For 7 crystals of space group Imma that contain oxygen, the lattice parameter b, net spin moment per atom and mean nearest-neighbour distance were calculated with r2SCAN in the unnamed plane-wave code and collected in the table below.

| crystal | b (Å) | net moment per atom (μB) | mean nearest-neighbour distance (Å) |
|---|---|---|---|
| LiCo2O4 | 5.69 | 0.000 | 1.8434 |
| Co2RuO4 | 5.87 | 0.377 | 1.9400 |
| BaHfV2O7 | 7.31 | 0.182 | 1.9769 |
| BaHfCr2O7 | 7.32 | 0.364 | 1.9806 |
| Co2PtO4 | 6.09 | 0.857 | 1.9931 |
| SrRuO3 | 7.81 | 0.400 | 2.0850 |
| RuPbO3 | 7.84 | 0.393 | 2.1058 |

A larger net spin moment per atom tended to go with a larger mean nearest-neighbour distance in this table. Co2PtO4 and RuPbO3 did not fit this. The net spin moment per atom of Co2PtO4 was larger (0.857 μB against 0.393 μB), but its mean nearest-neighbour distance, 1.9931 Å, was smaller than the 2.1058 Å of RuPbO3. Co2PtO4 came out with the largest net spin moment per atom (0.857 μB), while LiCo2O4 had the smallest (0.000 μB).